# Data for crystals with the rock-salt structure: Fermi velocity and volume per atom

The table below lists the Fermi velocity and volume per atom of 8 crystals with the rock-salt structure, as I calculated them with PBE in Quantum ESPRESSO. The mean atomic mass in the table is not a calculated result. It follows from the formula.

```
crystal  mean Fermi velocity (×10⁵ m/s)  volume per atom (Å³)  mean atomic mass (u)
VC                                  4.7                   9.0                    31
TaC                                 9.5                  11.2                    96
NbC                                 8.0                  11.3                    52
PtSi                                9.0                  16.1                   112
AsS                                11.7                  19.3                    53
GeSb                               14.0                  24.7                    97
GaTe                               11.0                  25.8                    99
BiS                                 8.1                  26.3                   121
```

The volume per atom of BiS, 26.3 Å³, is the largest in the table, and that of VC, 9.0 Å³, is the smallest. I find that a higher mean atomic mass usually goes with a larger volume per atom here.

One deviation concerns PtSi and GeSb: with 112 u against 97 u, PtSi has the higher mean atomic mass, yet its volume per atom, 16.1 Å³, is smaller than the 24.7 Å³ of GeSb. In the series VC 9.0 Å³, NbC 11.3 Å³, TaC 11.2 Å³, only one element changes, but the volume per atom neither rises nor falls all the way. Separating out the 3 crystals that contain carbon gives a mean volume per atom of 10.5 Å³ for them and 22.4 Å³ for the rest.